# Crystals that contain oxygen, maximum atomic spin moment and band gap on the k-point mesh

For 7 crystals that contain oxygen, maximum atomic spin moment and band gap on the k-point mesh were calculated with r2SCAN in VASP, and the table gives the results. Before these calculations, all structures had been relaxed with PBE+U. Gaps under 0.1 eV are given as zero.

| crystal | structure | max. spin moment of an atom (μB) | gap on the k-point mesh (eV) |
|---|---|---|---|
| K3MnB2O6 | Pnnm | 3.68 | 1.75 |
| FeNiSiO4 | Pnma | 3.65 | 0.62 |
| Ba4Cr6MoO16 | Fmm2 | 2.73 | 0.61 |
| CaTi4Co3O12 | Im-3 | 2.66 | 1.42 |
| Na3V3RhO8 | C2/m | 1.72 | 0.00 |
| Zn7CdNi2O10 | P3m1 | 1.64 | 0.00 |
| Sr5V2BiO10 | Cm | 1.63 | 0.00 |

As a rule, though not in every case, the crystals with a larger maximum atomic spin moment also have a larger band gap on the k-point mesh. An exception is FeNiSiO4. Its maximum atomic spin moment, 3.65 μB, is larger than that of CaTi4Co3O12, 2.66 μB, but its band gap on the k-point mesh, 0.62 eV, is smaller than the 1.42 eV of CaTi4Co3O12. K3MnB2O6 and FeNiSiO4 have nearly the same maximum atomic spin moment, 3.68 μB and 3.65 μB, but clearly different band gaps on the k-point mesh, 1.75 eV and 0.62 eV.